**A survey of Young's modulus, density and maximum zone-centre phonon frequency without LO shift in crystals of space group Cmmm**

All entries in the table below, the Young's modulus, density and maximum zone-centre phonon frequency without LO shift of 7 crystals of space group Cmmm, are results of calculations with SevenNet-l3i5 performed in SevenNet.

```
crystal	Young's modulus (GPa)	density (g/cm³)	max. phonon at Γ, no LO shift (cm⁻¹)
LaLuMgGe2	81	6.78	216.54
Al2CuIr	141	7.86	383.42
InBiF4	17	5.09	419.98
HfTa3O8	92	11.11	489.18
MgZnF4	106	3.90	489.38
NbRuO4	194	6.21	653.27
Ba3Zr2SnO9	221	6.26	729.81
```

On the whole, the Young's modulus is higher in crystals whose maximum zone-centre phonon frequency without LO shift is higher, although not in every case. Compare HfTa3O8 with Al2CuIr. Although HfTa3O8 has the higher maximum zone-centre phonon frequency without LO shift (489.18 cm⁻¹ versus 383.42 cm⁻¹), its Young's modulus of 92 GPa is lower than that of Al2CuIr, which is 141 GPa. If we separate out the 3 crystals that contain oxygen, their mean maximum zone-centre phonon frequency without LO shift comes to 624.09 cm⁻¹, while the rest average 377.33 cm⁻¹.